## Computed minimum direct gap, volume per atom and effective electron mass for crystals that contain copper

Computed with r2SCAN (VASP 6.6.1): minimum direct gap, volume per atom and effective electron mass for 14 crystals that contain copper. Only the mean atomic mass is not a calculated value. It follows from the formula.

| crystal | structure | minimum direct gap (eV) | mean atomic mass (u) | volume per atom (Å³) | electron mass (mₑ) |
|---|---|---|---|---|---|
| NbCuO3 | R-3 | 1.308 | 40.89 | 11.37 | 2.50 |
| LiCu7O4 | C2/m | 1.108 | 42.98 | 12.72 | 1.70 |
| NaCu7O4 | C2/m | 1.072 | 44.32 | 13.60 | 1.33 |
| CuPF4 | R-3m | 0.743 | 28.42 | 12.01 | 1.30 |
| LaScCu2Te2O2 | P4mm | 1.197 | 74.77 | 18.74 | 0.92 |
| CuBSeS | P-4 | 1.841 | 46.35 | 15.44 | 0.48 |
| Cu2PbO2 | C2/c | 1.010 | 73.26 | 15.07 | 0.41 |
| Lu4Cu4Se7S | Imm2 | 1.633 | 96.18 | 25.37 | 0.27 |
| ZnCuAgSiS4 | I-4 | 1.556 | 49.14 | 19.27 | 0.23 |
| Cu3SbS4 | I-43m | 0.793 | 55.08 | 17.95 | 0.18 |
| K2Cu2TeSe | P4mm | 0.929 | 68.64 | 25.00 | 0.17 |
| GaInCu2S4 | I-42m | 0.608 | 54.98 | 19.83 | 0.13 |
| ZnCuAgSiSe4 | I-4 | 0.715 | 72.60 | 22.61 | 0.12 |
| MgCu2GeSe4 | I-4 | 0.521 | 67.49 | 22.62 | 0.10 |

NbCuO3 has the largest effective electron mass (2.50 mₑ), MgCu2GeSe4 the smallest (0.10 mₑ). A larger volume per atom usually goes with a smaller effective electron mass. Lu4Cu4Se7S and GaInCu2S4 go against this: Lu4Cu4Se7S has the larger volume per atom (25.37 Å³ vs 19.83 Å³), yet its effective electron mass is larger (0.27 mₑ vs 0.13 mₑ). The 5 crystals that contain oxygen have a mean effective electron mass of 1.37 mₑ, the others 0.33 mₑ.

Not all of these crystals are known to be makeable, and some exist only as calculations. These results don't settle that.